Crystals that contain cobalt, with calculated mean nearest-neighbour distance, density of states near the Fermi level and degree of spin polarisation near the Fermi level

Each row holds one of 10 crystals that contain cobalt. The columns give the mean nearest-neighbour distance, density of states near the Fermi level and degree of spin polarisation near the Fermi level, calculated with PBEsol in VASP.

```json
[
  {"crystal": "BaLaCo2O6", "structure": "P4/mmm", "mean nearest-neighbour distance (Å)": 2.0594, "DOS within 0.2 eV of the Fermi level (states/eV per atom)": 0.8, "degree of spin polarisation (%)": 77.9},
  {"crystal": "Co3Ag", "structure": "Pmmm", "mean nearest-neighbour distance (Å)": 2.4011, "DOS within 0.2 eV of the Fermi level (states/eV per atom)": 1.1, "degree of spin polarisation (%)": 72.4},
  {"crystal": "Co5Pd", "structure": "P-3m1", "mean nearest-neighbour distance (Å)": 2.4413, "DOS within 0.2 eV of the Fermi level (states/eV per atom)": 1.1, "degree of spin polarisation (%)": 70.8},
  {"crystal": "CoCu", "structure": "WC type", "mean nearest-neighbour distance (Å)": 2.4577, "DOS within 0.2 eV of the Fermi level (states/eV per atom)": 1.1, "degree of spin polarisation (%)": 67.6},
  {"crystal": "Co4PdPt3", "structure": "Pmmm", "mean nearest-neighbour distance (Å)": 2.6176, "DOS within 0.2 eV of the Fermi level (states/eV per atom)": 1.1, "degree of spin polarisation (%)": 64.5},
  {"crystal": "GaCoO3", "structure": "cubic perovskite", "mean nearest-neighbour distance (Å)": 1.9728, "DOS within 0.2 eV of the Fermi level (states/eV per atom)": 0.7, "degree of spin polarisation (%)": 63.1},
  {"crystal": "Mn2CoPt", "structure": "P4/mmm", "mean nearest-neighbour distance (Å)": 2.5201, "DOS within 0.2 eV of the Fermi level (states/eV per atom)": 0.5, "degree of spin polarisation (%)": 62.9},
  {"crystal": "Fe4Co2NiPt", "structure": "Amm2", "mean nearest-neighbour distance (Å)": 2.4222, "DOS within 0.2 eV of the Fermi level (states/eV per atom)": 0.9, "degree of spin polarisation (%)": 61.0},
  {"crystal": "CoCu5", "structure": "P-3m1", "mean nearest-neighbour distance (Å)": 2.5016, "DOS within 0.2 eV of the Fermi level (states/eV per atom)": 0.5, "degree of spin polarisation (%)": 39.9},
  {"crystal": "Co5Ir3", "structure": "Cmm2", "mean nearest-neighbour distance (Å)": 2.4661, "DOS within 0.2 eV of the Fermi level (states/eV per atom)": 1.4, "degree of spin polarisation (%)": 8.8}
]
```

The density of states near the Fermi level and the degree of spin polarisation near the Fermi level show no clear relation in this table.